# Calculated density, Young's modulus and lattice parameter a of crystals of space group Pm-3m

For 6 crystals of space group Pm-3m, the density, Young's modulus and lattice parameter a were calculated with HSE06 using the unnamed code, and the results are collected in the following table.

```
crystal   density (g/cm³)  Young's modulus (GPa)  a (Å)
Cd3PbSe4              7.3                     75  5.817
CdPb3S4               7.1                     81  5.857
Cd3PbS4               6.4                     88  5.593
Y3InO                 6.1                    123  4.766
Y3GaO                 5.7                    129  4.685
Y3AlO                 4.9                    133  4.713
```

The Young's modulus spans from 75 GPa for Cd3PbSe4 up to 133 GPa for Y3AlO. Ordering the entries by density reproduces their order by Young's modulus exactly, only reversed. Averaged over the 3 crystals that contain lead, the Young's modulus is 81 GPa. For the remaining crystals the mean is 128 GPa. Along the series Y3AlO 133 GPa, Y3GaO 129 GPa, Y3InO 123 GPa, in which one element moves down its group, the Young's modulus falls at each step.